These are my PBEsol results from the unnamed code for 6 crystals that contain sodium, listing the elastic constant C13 and maximum atomic spin moment of each.

```
crystal,structure,C13 (GPa),max. spin moment of an atom (μB)
NaMnP,P4/nmm,24.6,1.32
Na3CrF6,P-31c,24.0,2.34
NaCrS2,R-3m,36.7,2.68
Na3CrBr6,P-31c,11.6,2.77
KNaMnCl6,P312,8.8,2.77
Na3CrI6,P-31c,9.8,2.95
```

I get the largest maximum atomic spin moment for Na3CrI6, 2.95 μB, and the smallest maximum atomic spin moment for NaMnP, 1.32 μB. In general, the elastic constant C13 goes down as the maximum atomic spin moment goes up. Where the maximum atomic spin moment is larger, the elastic constant C13 tends to be lower. It doesn't hold for every pair. For NaCrS2 I get a maximum atomic spin moment of 2.68 μB and an elastic constant C13 of 36.7 GPa, for NaMnP a maximum atomic spin moment of 1.32 μB and an elastic constant C13 of 24.6 GPa, so NaCrS2 has the larger maximum atomic spin moment but its elastic constant C13 is higher.